# Calculated formation energy and mean nearest-neighbour distance for crystals of space group Cmmm that contain silicon

Below are formation energy and mean nearest-neighbour distance of 18 crystals of space group Cmmm that contain silicon. They come from MACE-MPA-0 calculations run in MACE 0.3.16.

```
crystal,formation energy (eV/atom),mean nearest-neighbour distance (Å)
HfSi3O8,-2.89,1.82
TiSi3O8,-2.84,1.80
SiGe3O8,-2.03,1.84
CoNi3Si8,-0.40,2.33
Mn3Co2NiSi6,-0.31,2.38
HfTiSi2,-0.48,2.63
VW3Si8,-0.38,2.58
SiSnSe4,-0.08,2.54
ZrTiNi4Si4,-0.75,2.38
W3MoSi8,-0.40,2.61
Si3CO8,-1.83,1.71
Hf2SiGeO8,-2.89,1.88
WSiGe,-0.12,2.63
PdIr3Si8,-0.43,2.48
WMoSi4,-0.44,2.61
SiGeSn2O8,-1.97,1.88
ZrSi3O8,-2.80,1.82
HfSiSn2O8,-2.44,1.93
```

Along TiSi3O8 -2.84 eV/atom, ZrSi3O8 -2.80 eV/atom, HfSi3O8 -2.89 eV/atom, only one element changes, going down its group. The formation energy rises at some steps and falls at others. Sorting by the formation energy roughly sorts the crystals by the mean nearest-neighbour distance as well, in the same direction. Mn3Co2NiSi6 and HfTiSi2 go against the tendency. The formation energy is higher for Mn3Co2NiSi6, at -0.31 eV/atom against -0.48 eV/atom. Its mean nearest-neighbour distance is still smaller, at 2.38 Å against 2.63 Å. The mean formation energy is -2.46 eV/atom among the 8 crystals that contain oxygen. It is -0.38 eV/atom among the others.